Calculated maximum atomic spin moment and lattice parameter a for crystals of space group Pnnm that contain boron

The table below lists 9 crystals of space group Pnnm that contain boron with their maximum atomic spin moment and lattice parameter a. All values were calculated with PBE in VASP.

```
crystal   max. spin moment of an atom (μB)  a (Å)
MnReMoB2                              1.90  7.213
V2IrB2                                0.00  7.174
V2CoBC                                0.01  6.960
Cr2TlB2                               1.91  7.399
Fe2RuBC                               2.00  7.227
Cr2RhB2                               0.04  7.100
Cr2RuBC                               0.00  6.992
MnCr2B2                               0.00  6.874
V2MnB2                                0.00  6.956
```

In most cases, the crystal with the larger maximum atomic spin moment also has the larger lattice parameter a. An exception: V2CoBC has a maximum atomic spin moment of 0.01 μB and V2IrB2 one of 0.00 μB, so the maximum atomic spin moment of V2CoBC is larger. Even so, the lattice parameter a of V2CoBC (6.960 Å) is smaller than that of V2IrB2 (7.174 Å). Among the entries, 3 crystals contain vanadium. Their maximum atomic spin moment averages 0.00 μB, and that of the other crystals 0.97 μB.